The table below lists the effective electron mass and band gap of 8 crystals of three elements, calculated with rVV10 in Quantum ESPRESSO. Relaxation of the crystal structures had been carried out with PBE+D3(BJ) beforehand. Mean atomic masses were derived from the formulas, not obtained from the calculations.

```
crystal,electron mass (mₑ),band gap (eV),mean atomic mass (u)
In4Se3S (P3m1),0.072,0.34,91
HfPtS4 (P2/m),0.432,0.68,84
PtSnS4 (P3m1),0.547,0.33,74
HfSnS4 (P3m1),0.551,0.94,71
GaInS2 (R3m),0.143,0.80,62
ZrSnS4 (P3m1),0.613,0.84,56
Al4Se3S (P3m1),0.480,1.17,47
CaClF (P3m1),1.263,4.56,32
```

Effective electron mass ranges from 0.072 mₑ for In4Se3S up to 1.263 mₑ for CaClF. By and large, effective electron mass decreases as mean atomic mass increases across these crystals. One exception: PtSnS4 has the higher mean atomic mass (74 u against 62 u for GaInS2), yet its effective electron mass (0.547 mₑ) is larger than that of GaInS2 (0.143 mₑ).